## Data set on crystals of space group Pm that contain sulfur, with minimum direct gaps

HSEsol calculations in VASP gave the minimum direct gaps listed here for 8 crystals of space group Pm that contain sulfur. Relaxation of the structures had been done with PBEsol, ahead of the calculations listed here. Mean atomic masses were taken from the formulas and were not a result of the calculations.

\begin{tabular}{lrr}
\hline
crystal & minimum direct gap (eV) & mean atomic mass (u) \\
\hline
Pb2TeS & 0.8 & 143.51 \\
Cd4TeSe2S & 1.2 & 95.91 \\
MgHg3S4 & 1.2 & 94.29 \\
MgCd5Se3S3 & 1.9 & 76.62 \\
Zn4TeSe2S & 1.9 & 72.39 \\
ZrCu2PbS4 & 0.9 & 69.22 \\
MgZn5Se3S3 & 2.7 & 57.02 \\
Mg4TeSe2S & 2.8 & 51.85 \\
\hline
\end{tabular}

In most pairs of crystals, the one with the higher mean atomic mass had the smaller minimum direct gap. MgCd5Se3S3 and ZrCu2PbS4 did not fit the tendency. MgCd5Se3S3 had the higher mean atomic mass, 76.62 u against 69.22 u, and still the larger minimum direct gap, 1.9 eV against 0.9 eV.